Crystals of space group Pmmm: mean nearest-neighbour distance and product of resistivity and mean free path

Each row gives mean nearest-neighbour distance and product of resistivity and mean free path for one of 12 crystals of space group Pmmm. The numbers were calculated with PBEsol, using the unnamed plane-wave code.

| crystal | mean nearest-neighbour distance (Å) | resistivity × mean free path (×10⁻¹⁶ Ω m²) |
|---|---|---|
| CoNiMo2 | 2.595 | 8.309 |
| AlIrWMo | 2.616 | 11.966 |
| Al3Ag | 2.812 | 7.516 |
| Al3Ni | 2.618 | 7.698 |
| TiNbCu2 | 2.651 | 6.684 |
| Al5Ag | 2.834 | 6.906 |
| Cu3Pt | 2.534 | 9.435 |
| IrRuWMo | 2.734 | 5.760 |
| Ta2CoNi | 2.658 | 6.158 |
| Al5Ir | 2.661 | 8.680 |
| Al5Cu | 2.714 | 6.440 |
| CoNiW2 | 2.617 | 8.977 |

- The largest mean nearest-neighbour distance in the table belongs to Al5Ag, at 2.834 Å. The smallest belongs to Cu3Pt, at 2.534 Å.
- Crystals with a larger mean nearest-neighbour distance mostly have a smaller product of resistivity and mean free path.
- The tendency does not hold for Al3Ag compared with Ta2CoNi. Al3Ag has the larger mean nearest-neighbour distance, 2.812 Å against 2.658 Å. Its product of resistivity and mean free path of 7.516 ×10⁻¹⁶ Ω m² is still larger than the 6.158 ×10⁻¹⁶ Ω m² of Ta2CoNi.
- Another exception is Al5Ag compared with IrRuWMo. The larger mean nearest-neighbour distance belongs to Al5Ag, with 2.834 Å versus 2.734 Å for IrRuWMo. The product of resistivity and mean free path of Al5Ag is still larger, at 6.906 ×10⁻¹⁶ Ω m² versus 5.760 ×10⁻¹⁶ Ω m² for IrRuWMo.
- AlIrWMo and Al3Ni have nearly the same mean nearest-neighbour distance, 2.616 Å and 2.618 Å. Their product of resistivity and mean free path differs clearly: 11.966 ×10⁻¹⁶ Ω m² against 7.698 ×10⁻¹⁶ Ω m².